# Crystals that contain tin: volume per atom, minimum direct gap and density

The table lists the volume per atom, minimum direct gap and density of 13 crystals that contain tin, calculated with AM05 in SIESTA.

```
crystal            structure  volume per atom (Å³)  minimum direct gap (eV)  density (g/cm³)
MgSnBi2O6                 R3                  13.6                     3.13              8.0
SnO2                P4_2/nmc                  11.7                     0.60              7.2
GeSnO4                 P-4m2                  10.8                     0.49              6.5
SrSnO3      cubic perovskite                  13.7                     1.54              6.2
BaCaSn2O6             P4/mmm                  13.8                     0.74              6.1
SiGe2Sn3N8                Pm                  14.2                     0.91              5.4
ZnSnTe2               P6_3mc                  36.3                     0.77              5.0
CaSnN2                  R-3m                  19.2                     0.87              4.0
SnO2                  P6_222                  22.8                     1.71              3.7
Ge2SnO6                 C222                  18.3                     2.31              3.6
Si2SnO6                   C2                  13.9                     3.40              3.6
MgSnS3                    Cm                  22.3                     0.74              3.6
Rb2SnCl6               Fm-3m                  30.4                     2.30              3.0
```

The volume per atom is largest for ZnSnTe2 and smallest for GeSnO4, with values of 36.3 Å³ and 10.8 Å³. There is a general tendency for the density to be lower in crystals where the volume per atom is larger.

ZnSnTe2 and Ge2SnO6 break the pattern. ZnSnTe2 has the larger volume per atom, 36.3 Å³ to 18.3 Å³, but its density is higher, 5.0 g/cm³ to 3.6 g/cm³. ZnSnTe2 is denser than Ge2SnO6 even though its volume per atom is larger. Its atoms are heavier on average, 109.8 u against 40.0 u. Since density is mean atomic mass divided by volume per atom, this accounts for the difference. Similar volumes per atom do not imply similar densities: SrSnO3 and Si2SnO6 have volumes per atom of 13.7 Å³ and 13.9 Å³ but densities of 6.2 g/cm³ and 3.6 g/cm³. The 8 crystals that contain oxygen have a mean volume per atom of 14.8 Å³, the others one of 24.5 Å³.